**Computed band gaps of some crystals of space group Pm that contain arsenic**

The table collects calculated band gaps for 8 crystals of space group Pm that contain arsenic. The method was MS2, and the program GPAW 26.7.0. The calculations use structures that had previously been relaxed with PBE. The mean atomic mass is not a result of the calculations. It follows directly from the chemical formula.

```
crystal       mean atomic mass (u)  band gap (eV)
Ga2In2Sb2AsP                    90           0.00
Ga3In3SbAs5                     87           0.00
CsLaAl2As2                      79           0.46
AlGa5SbAs5                      73           0.29
RbLaAl2As2                      71           0.40
AlGa5As5P                       65           1.02
AlGa2BAs4                       60           0.83
Al4Sb2AsP                       57           1.04
```

As a rule, though not always, the crystals whose mean atomic mass is higher are those whose band gap is smaller. An exception is CsLaAl2As2: its mean atomic mass is higher than that of AlGa5SbAs5 (79 u against 73 u), yet its band gap is larger (0.46 eV against 0.29 eV).